### Calculated maximum gap near the Fermi level, distance to the site's neighbours and change in volume per atom for point defects in crystals that contain gallium

We consider 10 point defects in crystals that contain gallium. Their maximum gap near the Fermi level, distance to the site's neighbours and change in volume per atom were calculated with Quantum ESPRESSO 7.5 at the PBEsol level and are listed below.

| crystal | crystal structure | defect | max. gap near the Fermi level (eV) | mean distance to neighbours (Å) | change in volume (%) |
|---|---|---|---|---|---|
| GaPbBO4 | Pnma | Si-doped, cell of 28 atoms | 2.5 | 1.82 | -5.2 |
| AlGaAsP | Pmm2 | 25% Zn | 0.9 | 2.38 | -0.7 |
| Sc2GaInN4 | P3m1 | Si-doped, cell of 32 atoms | 1.4 | 1.83 | -0.3 |
| GaAlN2 | P-4m2 | 25% Ge | 2.4 | 1.93 | 1.0 |
| Al2GaP3 | P3m1 | Hg-doped, cell of 24 atoms | 1.1 | 2.50 | 1.4 |
| GaInP2 | R3m | Pb-doped, cell of 28 atoms | 0.5 | 2.64 | 1.7 |
| Al5Ga3N8 | Pm | Sn-doped, cell of 32 atoms | 2.5 | 2.13 | 3.4 |
| GaP | wurtzite | 25% Cd | 0.7 | 2.51 | 4.2 |
| GaAl3N4 | P-43m | Se-doped, cell of 32 atoms | 1.9 | 2.35 | 5.1 |
| GaHO2 | Pnma | 25% Pb | 1.8 | 2.31 | 12.2 |

In general, a larger distance to the site's neighbours goes together with a smaller maximum gap near the Fermi level. Sn-doped Al5Ga3N8 and Si-doped Sc2GaInN4 form an exception: with distance to the site's neighbours values of 2.13 Å and 1.83 Å, the maximum gap near the Fermi level of Sn-doped Al5Ga3N8 (2.5 eV) is larger than that of Si-doped Sc2GaInN4 (1.4 eV).